Maximum gap near the Fermi level and maximum atomic spin moment of point defects in crystals that contain nitrogen, a worked exercise

The maximum gap near the Fermi level and maximum atomic spin moment of 8 point defects in crystals that contain nitrogen appear in the table that follows. They come from calculations with LDA, carried out in CP2K. All geometries were taken from earlier relaxations with PBEsol.

\begin{tabular}{lrrrr}
\hline
crystal & crystal structure & defect & max. gap near the Fermi level (eV) & max. spin moment of an atom (μB) \\
\hline
Si3Ge3N8 & C2 & Al-doped, cell of 28 atoms & 2.77 & 0.102 \\
YScGa4N6 & Cm & 12.5\% Zn & 2.40 & 0.260 \\
ScAl3N4 & P3m1 & Cd-doped, cell of 32 atoms & 2.33 & 0.301 \\
MgSiN2 & I-42d & Mg-on-Si antisite, cell of 32 atoms & 3.41 & 0.373 \\
Si3N4 & P6\_3/m & N interstitial, cell of 29 atoms & 2.01 & 0.458 \\
SiGeN2O & Cm & Sb-doped, cell of 30 atoms & 1.61 & 0.472 \\
Ge2SiN4 & Pm & N vacancy (site 2 of 8), cell of 41 atoms & 0.96 & 0.488 \\
V3Ga3N8 & Pm & Si-doped, cell of 28 atoms & 0.31 & 1.101 \\
\hline
\end{tabular}

At one end of the range of maximum atomic spin moments stands Si-doped V3Ga3N8, with 1.101 μB. At the other end is Al-doped Si3Ge3N8, with 0.102 μB. The maximum gap near the Fermi level and the maximum atomic spin moment broadly move in opposite directions: the crystals with a larger maximum gap near the Fermi level are, for the most part, those with a smaller maximum atomic spin moment. Compare the Mg-on-Si antisite in MgSiN2 with YScGa4N6 with 12.5% Zn: the Mg-on-Si antisite in MgSiN2 has the larger maximum gap near the Fermi level, 3.41 eV as against 2.40 eV, and yet its maximum atomic spin moment (0.373 μB) is larger than that of YScGa4N6 with 12.5% Zn (0.260 μB).